# Transverse speed of sound, linear thermal expansion coefficient at 300 K, elastic constant C11 and volume per atom of crystals with the Heusler structure

Here you find 20 crystals with the Heusler structure with their transverse speed of sound, linear thermal expansion coefficient at 300 K, elastic constant C11 and volume per atom, all calculated with PET-OMAD-S using UPET.

| crystal | transverse speed of sound (km/s) | linear thermal expansion at 300 K (×10⁻⁶/K) | C11 (GPa) | volume per atom (Å³) |
|---|---|---|---|---|
| Al2NiCu | 2.783 | 17 | 158 | 12.229 |
| ZrZnIr2 | 2.173 | 8 | 255 | 15.359 |
| LiAlAg2 | 2.195 | 21 | 98 | 15.167 |
| LiIn2Pd | 1.769 | 20 | 89 | 17.282 |
| HfNi2Sn | 2.114 | 15 | 195 | 14.909 |
| TiAlRu2 | 3.380 | 8 | 336 | 13.625 |
| YPd2Sn | 1.704 | 20 | 143 | 18.713 |
| LiIn2Ir | 1.887 | 14 | 129 | 16.744 |
| LuRu2Sn | 2.508 | 9 | 275 | 16.820 |
| ScInPd2 | 2.039 | 15 | 148 | 17.026 |
| LiAl2Ru | 3.332 | 12 | 151 | 13.309 |
| Al2CoCu | 3.058 | 14 | 179 | 11.989 |
| VAlFe2 | 4.297 | 8 | 394 | 11.211 |
| Al2NiRu | 3.551 | 10 | 263 | 12.403 |
| ScGaPd2 | 1.764 | 16 | 150 | 15.572 |
| LuInCu2 | 1.896 | 18 | 127 | 16.947 |
| YInAg2 | 1.734 | 18 | 98 | 20.323 |
| HfZnCu2 | 1.818 | 14 | 158 | 14.115 |
| LiCo2Ge | 3.565 | 11 | 259 | 10.515 |
| HfAlPd2 | 1.490 | 13 | 186 | 16.024 |

A larger volume per atom tends to come with a lower transverse speed of sound here, although the pattern is not strict. There are exceptions, such as LuRu2Sn and HfZnCu2: LuRu2Sn has the larger volume per atom (16.820 Å³ against 14.115 Å³), yet its transverse speed of sound is higher (2.508 km/s against 1.818 km/s). A mean volume per atom of 17.664 Å³ holds for the 5 crystals that contain indium, and one of 14.131 Å³ for all others. Of all entries, YInAg2 has the largest volume per atom, at 20.323 Å³, and LiCo2Ge the smallest, at 10.515 Å³.